Each row gives one of 6 point defects in crystals that contain palladium. The columns hold the outward shift of the neighbours and maximum shift of a host atom, as calculated with PET-OMat-S in UPET 0.3.1.

| crystal | crystal structure | defect | mean outward shift of neighbours (Å) | max. shift of a host atom (Å) |
|---|---|---|---|---|
| ZrPd3 | Cu3Au type | Zr vacancy, cell of 31 atoms | 0.0 | 0.00 |
| FePd | R-3m | Fe-on-Pd antisite, cell of 32 atoms | 0.0 | 0.04 |
| LiMnPd2 | Heusler | Mn-on-Pd antisite, cell of 32 atoms | 0.1 | 0.07 |
| NbCuPd6 | P4/mmm | Pd vacancy (next to 4 Nb and 8 Pd), cell of 31 atoms | -0.1 | 0.08 |
| LaPd5 | P6/mmm | Pd vacancy (6-fold site), cell of 35 atoms | -0.1 | 0.15 |
| BaPd2 | cubic Laves | Ba vacancy, cell of 23 atoms | -0.1 | 0.49 |

A larger maximum shift of a host atom usually goes with a smaller outward shift of the neighbours here. This is a tendency, not a strict rule. Compare the Mn-on-Pd antisite in LiMnPd2 with the Zr vacancy in ZrPd3. The maximum shift of a host atom of the Mn-on-Pd antisite in LiMnPd2 is larger, at 0.07 Å versus 0.00 Å. Its outward shift of the neighbours, at 0.1 Å versus 0.0 Å, is larger all the same. Of all entries, the Ba vacancy in BaPd2 shows the largest maximum shift of a host atom (0.49 Å). The smallest maximum shift of a host atom belongs to the Zr vacancy in ZrPd3 (0.00 Å).